**Results for sheets that contain aluminium: minimum direct gap, energy above the bulk and effective hole mass**

For 6 sheets that contain aluminium, the minimum direct gap, energy above the bulk and effective hole mass were calculated with PBE+D3(BJ) using GPAW 26.7.0. The results are collected in the following table.

\begin{tabular}{lrrrr}
\hline
crystal & form & minimum direct gap (eV) & energy above the bulk (J/m²) & hole mass (mₑ) \\
\hline
AlGaCl6 & 2 layers & 3.88 & 0.18 & 2.1 \\
AlAgCl4 & 2 layers & 3.21 & 0.22 & 2.3 \\
Al2Cu2Bi2S3Cl8 & 2 layers & 1.29 & 0.24 & 0.3 \\
Al2TeSe & 2 layers & 1.77 & 0.29 & 0.2 \\
AlInS3 & single layer & 2.06 & 0.31 & 0.5 \\
AlGaIn2Te2Se2 & single layer & 1.22 & 0.31 & 0.2 \\
\hline
\end{tabular}

The data suggest an inverse link between minimum direct gap and energy above the bulk, in the sense that a lower energy above the bulk is mostly found together with a larger minimum direct gap. The trend does not hold for all pairs. The minimum direct gap of AlInS3 is larger than that of Al2Cu2Bi2S3Cl8 (2.06 eV against 1.29 eV), but its energy above the bulk is higher (0.31 J/m² against 0.24 J/m²). Averaged over the 3 crystals that contain chlorine, the energy above the bulk is 0.21 J/m². The average for the other crystals is 0.30 J/m².